### Carbon-doped crystals that contain nitrogen and their distance to the site's neighbours, substitution energy, density of states near the Fermi level and change in volume per atom

The distance to the site's neighbours, substitution energy, density of states near the Fermi level and change in volume per atom of 8 carbon-doped crystals that contain nitrogen were computed with PBE in VASP 6.6.1. The table collects the results.

```
crystal  crystal structure                     defect  mean distance to neighbours (Å)  substitution energy (eV)  DOS within 0.4 eV of the Fermi level (states/eV per atom)  change in volume (%)
ZrN              NiAs type  C-doped, cell of 36 atoms                           2.2983                       1.8                                                      0.277                 0.435
ZrHfN2               P-6m2  C-doped, cell of 36 atoms                           2.2825                       1.8                                                      0.255                 0.422
Ga2PN                 P3m1  C-doped, cell of 36 atoms                           2.0456                       1.3                                                      0.102                -0.340
Hf2TiN3               P2/m  C-doped, cell of 24 atoms                           2.1669                       1.2                                                      0.341                 0.662
Hf3TiN4               R-3m  C-doped, cell of 32 atoms                           2.2516                       1.2                                                      0.325                 0.503
HfN              rock salt  C-doped, cell of 32 atoms                           2.2520                       1.0                                                      0.296                 0.479
HfWN2                P-6m2  C-doped, cell of 36 atoms                           2.2823                       0.4                                                      0.320                 0.110
MoN               P6_3/mmc  C-doped, cell of 32 atoms                           2.1662                       0.2                                                      0.424                 0.187
```

With almost equal densities of states near the Fermi level (0.325 states/eV per atom and 0.320 states/eV per atom), C-doped Hf3TiN4 and C-doped HfWN2 still differ in substitution energy: 1.2 eV against 0.4 eV. Crystals with a higher density of states near the Fermi level mostly have a lower substitution energy. An exception is C-doped Hf2TiN3. Its density of states near the Fermi level is higher than that of C-doped HfWN2 (0.341 states/eV per atom against 0.320 states/eV per atom), but its substitution energy is higher: 1.2 eV against 0.4 eV.

The defects are neutral. Their energies are for atoms exchanged with the pure elements.